Below you will find volume per atom, density and formation energy of 8 crystals of three elements. The numbers come from PBE calculations run in VASP 6.6.1. Unlike the other columns, mean atomic mass follows from the chemical formula alone.

```
crystal,structure,volume per atom (Å³),mean atomic mass (u),density (g/cm³),formation energy (eV/atom)
InBiO2,P4mm,19.2,88.95,7.683,-1.06
ZrTiSe4,Pmmn,28.5,75.83,4.414,-1.10
HfTi2N3,P2/m,10.4,52.71,8.432,-1.72
TaAlO4,P-1,12.0,45.32,6.258,-2.94
ZnCdF4,I4_1/a,13.2,42.30,5.326,-2.22
Zn5BeO6,P31m,11.3,35.99,5.286,-1.63
Ti4MoN5,R-3m,9.7,35.75,6.125,-1.42
VMoB4,P-6m2,8.8,31.69,5.987,-0.54
```

In most cases a larger volume per atom goes along with a higher mean atomic mass. The trend breaks for ZnCdF4 and HfTi2N3. With 13.2 Å³ against 10.4 Å³, the volume per atom of ZnCdF4 is larger, while its mean atomic mass of 42.30 u is lower than the 52.71 u of HfTi2N3. Of all the crystals listed, ZrTiSe4 has the largest volume per atom (28.5 Å³) and VMoB4 the smallest (8.8 Å³).